### Calculated mean nearest-neighbour distance, electron affinity and surface energy of films with (010) faces that contain oxygen

Listed below are 13 films with (010) faces that contain oxygen with their mean nearest-neighbour distance, electron affinity and surface energy. All values were calculated with r2SCAN, using VASP 6.6.1.

| crystal | crystal structure | film | mean nearest-neighbour distance (Å) | electron affinity (eV) | surface energy (J/m²) |
|---|---|---|---|---|---|
| In2O3(010) | Pbcn | 8.3 Å | 2.106 | 5.753 | 1.6 |
| TaVO5(010) | P2_1/m | 3.7 Å | 1.761 | 4.955 | 0.6 |
| V2CdO6(010) | C2/m | 3.6 Å | 1.744 | 4.705 | 0.5 |
| NbVO5(010) | Cm | 3.7 Å | 1.745 | 4.538 | 0.6 |
| Ta2O5(010) | Cmmm | 13.0 Å | 1.931 | 4.488 | 0.8 |
| ZrGeO4(010) | P2_1/c | 4.7 Å | 1.857 | 4.341 | 1.2 |
| SiO2(010) | Cc | 13.1 Å | 1.581 | 4.308 | 2.0 |
| LiGaO2(010) | Pna2_1 | 9.6 Å | 1.840 | 3.385 | 1.5 |
| MgZnO2(010) | Pmc2_1 | 16.8 Å | 1.941 | 3.015 | 1.4 |
| SrSO3(010) | P2_1/m | 10.5 Å | 1.729 | 1.486 | 0.7 |
| YScO3(010) | P2_1/m | 5.6 Å | 2.070 | 1.159 | 1.4 |
| LiBO2(010) | P2_1/c | 8.7 Å | 1.484 | 0.739 | 0.7 |
| CsO(010) | Immm | 12.7 Å | 2.206 | 0.732 | 0.2 |

Knowing the surface energy of a crystal in this table says little about its mean nearest-neighbour distance. The mean nearest-neighbour distance ranges from 1.484 Å for LiBO2(010) to 2.206 Å for CsO(010).